Selected crystals that contain bismuth: calculated effective electron mass and mean nearest-neighbour distance

For each of 14 crystals that contain bismuth, the table gives the effective electron mass and mean nearest-neighbour distance as calculated with r2SCAN in VASP.

| crystal | structure | electron mass (mₑ) | mean nearest-neighbour distance (Å) |
|---|---|---|---|
| AlBiO3 | P6_3/mmc | 0.29 | 1.9633 |
| KTl2Bi3S6 | C2/m | 0.23 | 2.9307 |
| LiBiO3 | R3c | 0.49 | 2.0256 |
| BiFeO3 | R3m | 1.78 | 1.9747 |
| Ca4BiSbO | Cmcm | 0.24 | 2.7025 |
| NaBiSe2 | R-3m | 0.20 | 2.9757 |
| CsRb3Ag2Bi2F12 | P-4m2 | 0.73 | 2.4595 |
| CsBiTe2 | R-3m | 0.17 | 3.3450 |
| Ca2TaBiO6 | Amm2 | 0.84 | 2.0078 |
| LaAl2BiO6 | P4_2/mcm | 0.48 | 2.0203 |
| BiVO4 | I4_1/amd | 1.31 | 1.8295 |
| BiPO4 | Cmcm | 0.56 | 1.6806 |
| BaNaHfBiO6 | F-43m | 0.36 | 2.2334 |
| Bi5Sb3Te12 | Pm | 0.28 | 2.9325 |

A larger effective electron mass mostly goes with a smaller mean nearest-neighbour distance in these crystals. An exception is CsRb3Ag2Bi2F12: its effective electron mass is larger than that of AlBiO3 (0.73 mₑ against 0.29 mₑ), yet its mean nearest-neighbour distance is larger (2.4595 Å against 1.9633 Å). BiFeO3 has the largest effective electron mass in the table, 1.78 mₑ. The smallest is that of CsBiTe2, 0.17 mₑ.